Longitudinal speed of sound, volume per atom and bulk modulus for a set of crystals of three elements

The table lists 11 crystals of three elements with their longitudinal speed of sound, volume per atom and bulk modulus, all calculated with PET-OMat-S in UPET.

```
crystal         structure  longitudinal speed of sound (km/s)  volume per atom (Å³)  bulk modulus (GPa)
NiPdSn8              C222                                3.12                 24.26                48.5
BaZn3Ga              I4mm                                3.37                 22.76                42.4
ZnHgS2               P3m1                                3.90                 23.42                57.8
InNi3Bi             P-6m2                                4.03                 16.70               111.4
Li2ZrTi              Imma                                4.04                 20.30                29.6
Hf2NCl              P-6m2                                4.48                 14.87               124.7
LaAl3Ni              I4mm                                5.42                 19.33                82.0
Mn2Fe2N              Cmmm                                6.05                 10.35               178.4
KTaO3    cubic perovskite                                7.12                 13.06               184.6
CoNi2B3              Cmcm                                7.63                  7.95               269.7
YScN2                  Cm                                8.12                 13.15               168.7
```

In most cases a crystal whose volume per atom is larger than another's has a bulk modulus that is lower. This does not hold for NiPdSn8 against Li2ZrTi. With 24.26 Å³ its volume per atom is larger than the 20.30 Å³ of Li2ZrTi, but its bulk modulus is higher: 48.5 GPa compared with 29.6 GPa. Taking only the 3 crystals that contain nitrogen, the mean volume per atom comes to 12.79 Å³, against 18.47 Å³ for the remaining ones.